We ran PET-OMat-S calculations in UPET 0.3.1 for 15 point defects in crystals that contain aluminium. The table shows the resulting distance to the site's neighbours and change in volume per atom.

| crystal | crystal structure | defect | mean distance to neighbours (Å) | change in volume (%) |
|---|---|---|---|---|
| Al3CuRu | I4mm | Sn-doped, cell of 25 atoms | 2.773 | 2.5 |
| LaAlO3 | Imma | 12.5% Zn | 2.060 | 2.2 |
| Al2GaInN4 | P-42m | Zn-doped, cell of 32 atoms | 2.072 | 1.3 |
| YScAl4N6 | Cm | C-doped, cell of 36 atoms | 2.000 | 0.9 |
| AlAgTe2 | I-42d | Ge-doped, cell of 40 atoms | 2.807 | 0.8 |
| Al2GaN3 | P6_3mc | 4.17% C | 1.937 | 0.7 |
| AlMo6Si | Pm-3 | Ge-doped, cell of 32 atoms | 2.776 | 0.4 |
| AlAs | zinc blende | Se-doped, cell of 32 atoms | 2.573 | 0.2 |
| NaZrAl4 | Pm | Zn-doped, cell of 24 atoms | 3.030 | -0.2 |
| Ga3AlAs4 | P-4m2 | Si-doped, +1% biaxial strain in the (001) plane, cell of 32 atoms | 2.431 | -0.2 |
| Al5SbAs2P2 | R3m | Zn-doped, cell of 30 atoms | 2.459 | -0.3 |
| Ti4Al2CN | P-3m1 | 25% Ga | 2.931 | -0.3 |
| AlN | rock salt | O-doped, cell of 54 atoms | 2.095 | -0.4 |
| AlInS3 | R32 | Zn-doped, cell of 30 atoms | 2.584 | -1.3 |
| CaAl2O4 | P2_1/m | Sc-doped, cell of 28 atoms | 2.371 | -1.8 |

Sc-doped CaAl2O4 has the smallest change in volume per atom of all entries. Sn-doped Al3CuRu has the largest change in volume per atom. The distance to the site's neighbours does not tell you much about the change in volume per atom here. We see no clear trend. Compare LaAlO3 with 12.5% Zn and O-doped AlN. The distance to the site's neighbours is nearly equal (2.060 Å and 2.095 Å). The change in volume per atom, however, is 2.2 % and -0.4 %.